Films with (11-20) faces: electron affinity, ionisation energy and minimum direct gap

Calculated electron affinity, ionisation energy and minimum direct gap of 16 films with (11-20) faces are given below. Method: PBEsol+D3(BJ). Program: SIESTA. Structures: relaxed with PBE prior to these calculations.

| crystal | crystal structure | film | electron affinity (eV) | ionisation energy (eV) | minimum direct gap (eV) |
|---|---|---|---|---|---|
| AlInHgO4(11-20) | R3m | 5.0 Å | 4.97 | 6.6 | 1.64 |
| ZnS(11-20) | R3m | 9.6 Å | 3.32 | 6.0 | 2.71 |
| MgZn3Se2S2(11-20) | P3m1 | 10.0 Å | 3.60 | 5.9 | 2.35 |
| Mg2SeS(11-20) | R3m | 6.2 Å | 3.07 | 5.8 | 2.80 |
| MgZn3O4(11-20) | P3m1 | 4.9 Å | 3.75 | 5.8 | 2.01 |
| LiAlO2(11-20) | R-3m | 7.1 Å | 2.45 | 5.7 | 3.29 |
| Zn3GeO4(11-20) | R3m | 5.1 Å | 4.21 | 5.7 | 1.54 |
| MgZn2CdO4(11-20) | P3m1 | 5.0 Å | 4.07 | 5.7 | 1.64 |
| AlInCdO4(11-20) | R3m | 5.0 Å | 4.72 | 5.5 | 0.89 |
| GaInP2(11-20) | R3m | 4.1 Å | 3.52 | 5.4 | 2.05 |
| ZnSiN2(11-20) | R3m | 9.3 Å | 4.24 | 5.4 | 1.20 |
| CdHgTeSe(11-20) | P3m1 | 6.8 Å | 3.86 | 5.4 | 1.54 |
| AlInAs2(11-20) | R3m | 4.2 Å | 3.53 | 5.3 | 1.88 |
| GaInAsP(11-20) | R3m | 6.2 Å | 4.55 | 5.1 | 0.81 |
| In5As2P3(11-20) | R3m | 8.6 Å | 3.89 | 5.0 | 1.14 |
| B2SbAs(11-20) | P3m1 | 7.1 Å | 4.18 | 5.0 | 1.13 |

AlInHgO4(11-20) has the largest electron affinity in the table (4.97 eV), LiAlO2(11-20) the smallest (2.45 eV). The table shows a tendency toward a smaller minimum direct gap in crystals with a larger electron affinity. One exception: AlInHgO4(11-20), with electron affinity 4.97 eV, has a minimum direct gap of 1.64 eV, while B2SbAs(11-20), with electron affinity 4.18 eV, has 1.13 eV. So AlInHgO4(11-20) has the larger electron affinity but its minimum direct gap is larger.